# Calculated distance to the site's neighbours and maximum gap near the Fermi level for point defects in crystals that contain carbon

None of the numbers in this table were measured. They are the distance to the site's neighbours and maximum gap near the Fermi level of 12 point defects in crystals that contain carbon, computed with PBEsol in VASP.

| crystal | crystal structure | defect | mean distance to neighbours (Å) | max. gap near the Fermi level (eV) |
|---|---|---|---|---|
| Si2GeC | I-42d | P-doped, cell of 32 atoms | 2.326 | 0.21 |
| TiSiC2 | P6_3mc | P-doped, cell of 32 atoms | 2.256 | 0.65 |
| SiC | Cm | Sb-doped, cell of 32 atoms | 2.182 | 1.02 |
| Si7SnC8 | Cm | Sb-doped, cell of 32 atoms | 2.094 | 1.46 |
| Si5SnC6 | P3m1 | Sb-doped, cell of 48 atoms | 2.091 | 0.65 |
| SnC | R3m | 4.76% Ga | 2.069 | 0.73 |
| Si4SnC5 | Cm | Ge-doped, cell of 30 atoms | 1.977 | 1.01 |
| Si3SnC4 | P3m1 | 6.25% N | 1.962 | 0.24 |
| LiC | Immm | Al-doped, cell of 32 atoms | 1.861 | 0.78 |
| TiSi5C6 | P3m1 | 20% P | 1.859 | 0.44 |
| Na2PdC2 | P-3m1 | As-doped, cell of 30 atoms | 1.700 | 0.51 |
| C | – | O-doped, sheet, cell of 32 atoms | 1.478 | 0.57 |

Among these crystals, no consistent link between the distance to the site's neighbours and the maximum gap near the Fermi level stands out. The crystals Sb-doped Si7SnC8 and Sb-doped Si5SnC6 have nearly the same distance to the site's neighbours, 2.094 Å and 2.091 Å, yet their maximum gap near the Fermi level differs clearly: 1.46 eV against 0.65 eV.